**Table of formation energy, mean nearest-neighbour distance, maximum zone-centre phonon frequency without LO shift and shear modulus for crystals of space group P2/m**

Calculated values only: formation energy, mean nearest-neighbour distance, maximum zone-centre phonon frequency without LO shift and shear modulus of 9 crystals of space group P2/m, obtained with UPET at the PET-OMat-S level.

\begin{tabular}{lrrrr}
\hline
crystal & formation energy (eV/atom) & mean nearest-neighbour distance (Å) & max. phonon at Γ, no LO shift (cm⁻¹) & shear modulus (GPa) \\
\hline
AgAu3Sn4 & -0.1613 & 2.84 & 177.33 & 19 \\
MnFe2Pd3 & -0.1009 & 2.63 & 233.55 & 66 \\
RuMoTe2Se2 & -0.2064 & 2.56 & 235.60 & 55 \\
FeNi2Pt3 & -0.1609 & 2.62 & 268.28 & 100 \\
PdSnTe2S2 & -0.1989 & 2.61 & 281.01 & 16 \\
MnFe2Co & 0.0491 & 2.44 & 306.15 & 80 \\
NbMo3N4 & -0.5985 & 2.18 & 584.19 & 205 \\
Li4YNbN4 & -0.9689 & 2.06 & 626.11 & 97 \\
Li4LaNbN4 & -0.8582 & 2.05 & 631.52 & 77 \\
\hline
\end{tabular}

- At 631.52 cm⁻¹, the maximum zone-centre phonon frequency without LO shift of Li4LaNbN4 is the highest in the set, while AgAu3Sn4 sits at the bottom with 177.33 cm⁻¹.
- Broadly, where the maximum zone-centre phonon frequency without LO shift is higher, the mean nearest-neighbour distance is smaller.
- Not every pair fits. FeNi2Pt3 has 268.28 cm⁻¹ for the maximum zone-centre phonon frequency without LO shift and RuMoTe2Se2 has 235.60 cm⁻¹, but the mean nearest-neighbour distance of FeNi2Pt3 (2.62 Å) is larger than that of RuMoTe2Se2 (2.56 Å).
- Mean maximum zone-centre phonon frequency without LO shift: 613.94 cm⁻¹ for the 3 crystals that contain niobium, 250.32 cm⁻¹ for all others.